Defect formation energy, outward shift of the neighbours and maximum gap near the Fermi level of point defects in crystals that contain molybdenum

For 11 point defects in crystals that contain molybdenum, the table gives the defect formation energy, outward shift of the neighbours and maximum gap near the Fermi level as calculated with rev-vdW-DF2. The calculations were run in VASP.

| crystal | crystal structure | defect | defect formation energy (eV) | mean outward shift of neighbours (Å) | max. gap near the Fermi level (eV) |
|---|---|---|---|---|---|
| MoTeSe | P-6m2 | Se-on-Mo antisite (next to 6 Se), cell of 24 atoms | 4.3 | 0.1 | 0.31 |
| WMoSe3S | P3m1 | Se-on-W antisite, cell of 24 atoms | 5.0 | 0.1 | 0.27 |
| WMoSe2S2 | P-6m2 | Se-on-W antisite, cell of 24 atoms | 5.6 | 0.1 | 0.38 |
| MoSeS | P-6m2 | Se-on-S antisite, +2% biaxial strain in the (0001) plane, cell of 24 atoms | 0.4 | 0.0 | 0.50 |
| Mo2Se3S | P3m1 | S-on-Se antisite (site 1 of 3), cell of 24 atoms | -0.6 | 0.0 | 0.78 |
| Mo4Se7S | Pm | S-on-Se antisite (site 4 of 7), cell of 24 atoms | -0.5 | 0.0 | 0.81 |
| WMoSe4 | Pmmn | W vacancy, cell of 23 atoms | 4.7 | -0.1 | 0.22 |
| MoSe2 | P6_3/mmc | Mo vacancy, cell of 23 atoms | 5.1 | -0.1 | 0.22 |
| WMoTe2Se2 | P3m1 | Mo-on-Se antisite (next to 3 Mo), cell of 24 atoms | 4.9 | -0.1 | 0.31 |
| W2Mo2Te5Se3 | P3m1 | Se vacancy (site 3 of 3), cell of 35 atoms | 3.5 | -0.1 | 0.34 |
| WMo3Te8 | Pmm2 | Mo-on-Te antisite (site 3 of 4), cell of 24 atoms | 4.1 | -0.2 | 0.28 |

As a rule, a larger maximum gap near the Fermi level goes with a lower defect formation energy in this table, with some exceptions. Compare the Se-on-W antisite in WMoSe2S2 and the W vacancy in WMoSe4: the maximum gap near the Fermi level is larger for the Se-on-W antisite in WMoSe2S2 (0.38 eV, against 0.22 eV), but the defect formation energy is higher (5.6 eV, against 4.7 eV). On average, the defect formation energy is 4.6 eV for the 6 crystals that contain tungsten and 1.7 eV for the remaining ones. Of all the crystals here, the Se-on-W antisite in WMoSe2S2 has the highest defect formation energy (5.6 eV), while the S-on-Se antisite in Mo2Se3S has the lowest (-0.6 eV). These are neutral defects, and the energies count atoms as exchanged with the pure elements.